# Table of surface energy and mean nearest-neighbour distance for films with (100) faces

Listed below are 20 films with (100) faces with their surface energy and mean nearest-neighbour distance, as obtained from PET-OMat-S calculations in UPET.

| crystal | crystal structure | film | surface energy (J/m²) | mean nearest-neighbour distance (Å) |
|---|---|---|---|---|
| NiPtGe2(100) | Pmn2_1 | 5.5 Å | 1.127 | 2.41 |
| NiRu5(100) | Pmn2_1 | 8.1 Å | 2.951 | 2.54 |
| TaVSe4(100) | Cmmm | 8.7 Å | 0.218 | 2.45 |
| TiWO5(100) | Pmn2_1 | 5.7 Å | 0.651 | 1.83 |
| AlB2N3(100) | I-4m2 | 8.2 Å | 1.923 | 1.59 |
| LiLaVO4(100) | P4/nmm | 7.6 Å | 0.758 | 2.01 |
| NiGe(100) | Pnma | 5.3 Å | 1.517 | 2.34 |
| GaIn2Sb3(100) | Imm2 | 4.5 Å | 0.314 | 2.72 |
| ZrTiSi2(100) | Pmn2_1 | 9.3 Å | 1.798 | 2.52 |
| NiSi(100) | Pmmn | 7.4 Å | 1.618 | 2.31 |
| NiPdGe(100) | Pmn2_1 | 3.9 Å | 1.288 | 2.39 |
| WMoSi4(100) | Cmmm | 6.8 Å | 2.057 | 2.56 |
| ZrSeO(100) | P4/nmm | 5.5 Å | 0.878 | 2.33 |
| TiSe(100) | Pnma | 6.4 Å | 1.045 | 2.51 |
| ThSbTe(100) | P4/nmm | 8.8 Å | 0.665 | 3.15 |
| Al4CuRu(100) | P4/nmm | 4.1 Å | 1.269 | 2.45 |
| LiZnPS4(100) | I-4 | 8.6 Å | 0.237 | 2.13 |
| CoNiSi4(100) | C2/m | 6.2 Å | 1.289 | 2.29 |
| TiAl3(100) | I4/mmm | 5.7 Å | 1.698 | 2.69 |
| WSi2(100) | I4/mmm | 9.7 Å | 2.564 | 2.58 |

Within this set of crystals, the mean nearest-neighbour distance cannot be inferred from the surface energy, since no clear connection between the two is present. The largest mean nearest-neighbour distance in the table is found for ThSbTe(100) (3.15 Å), the smallest for AlB2N3(100) (1.59 Å).